The table lists the substitution energy, change in volume per atom and maximum gap near the Fermi level of 7 point defects in crystals that contain scandium. All values were calculated with PBE in Quantum ESPRESSO.

| crystal | crystal structure | defect | substitution energy (eV) | change in volume (%) | max. gap near the Fermi level (eV) |
|---|---|---|---|---|---|
| ScAlO3 | R3c | Cd-doped, cell of 40 atoms | 7.2 | 4.765 | 4.308 |
| ScAl2InO6 | R3 | W-doped, cell of 40 atoms | 7.2 | 0.720 | 3.231 |
| ScBO3 | R-3c | Ge-doped, cell of 40 atoms | 4.7 | 2.266 | 2.422 |
| ScInO3 | R32 | Hg-doped, cell of 40 atoms | 4.6 | 0.982 | 2.204 |
| YScInN3 | Imm2 | Al-doped, cell of 30 atoms | −2.0 | −1.486 | 1.217 |
| ScAlN2 | R-3m | C-doped, cell of 28 atoms | 3.8 | 0.958 | 0.588 |
| LiScS2 | R-3m | Sb-doped, cell of 28 atoms | 4.0 | 2.850 | 0.537 |

In most cases a larger maximum gap near the Fermi level goes with a higher substitution energy. This is a tendency, not a law. Not every pair fits. For Al-doped YScInN3 the maximum gap near the Fermi level is 1.217 eV and the substitution energy is −2.0 eV. For Sb-doped LiScS2 they are 0.537 eV and 4.0 eV. The substitution energy of Al-doped YScInN3 is lower, although its maximum gap near the Fermi level is larger. Split the table. The 4 crystals that contain oxygen average 5.9 eV in substitution energy. The others average 1.9 eV. Each defect is neutral. Its energy assumes atoms are exchanged with the pure elements.